## Point defects in crystals that contain titanium compared by change in volume per atom, density of states near the Fermi level and distance to the site's neighbours

The following values of the change in volume per atom, density of states near the Fermi level and distance to the site's neighbours refer to 16 point defects in crystals that contain titanium and were obtained from PBEsol calculations performed with VASP 6.6.1.

| crystal | crystal structure | defect | change in volume (%) | DOS within 0.4 eV of the Fermi level (states/eV per atom) | mean distance to neighbours (Å) |
|---|---|---|---|---|---|
| Ti4V3MoN4 | Pmm2 | 25% S | 10.5 | 0.81 | 2.18 |
| Ti2Al5Ag | P2 | 25% W | -1.0 | 0.64 | 2.80 |
| BaTi2As2O | P4/mmm | Hf-doped, cell of 24 atoms | 1.8 | 0.58 | 2.07 |
| Ti6P5C | P2/m | 10% O | -3.3 | 0.57 | 2.27 |
| HfTi2NiSi4 | Pm | 12.5% Mn | -1.0 | 0.57 | 2.59 |
| Ti2CuS4 | spinel | Pt-doped, cell of 28 atoms | -0.1 | 0.45 | 2.39 |
| HfTi4N5 | C2/m | S-doped, cell of 30 atoms | 3.7 | 0.41 | 2.35 |
| Ti3NbN4 | Cmmm | 6.25% C | 0.4 | 0.41 | 2.11 |
| Ti2GeC | P6_3/mmc | 25% Al | 1.1 | 0.39 | 2.96 |
| Ti3Nb2CN4 | C2/m | 11.1% Hf | 1.4 | 0.39 | 2.19 |
| HfTiN2 | P4/mmm | Sc-doped, cell of 32 atoms | 0.8 | 0.37 | 2.22 |
| ZrHfTiN3 | P3m1 | Bi-doped, cell of 24 atoms | 5.4 | 0.35 | 2.34 |
| Ti2Ta2NbC5 | R3m | 6.67% B | 0.6 | 0.30 | 2.24 |
| Ti4TaC5 | R-3m | 20% N | -0.9 | 0.28 | 2.19 |
| TiTaSi4 | P2/c | 25% Zr | 2.1 | 0.28 | 2.72 |
| TiMoN2 | P-6 | 11.1% Hf | 1.4 | 0.19 | 2.14 |

For this set of crystals, knowing the density of states near the Fermi level gives little indication of the change in volume per atom. Averaged over the 3 crystals that contain tantalum, the density of states near the Fermi level is 0.29 states/eV per atom. For the others it is 0.47 states/eV per atom.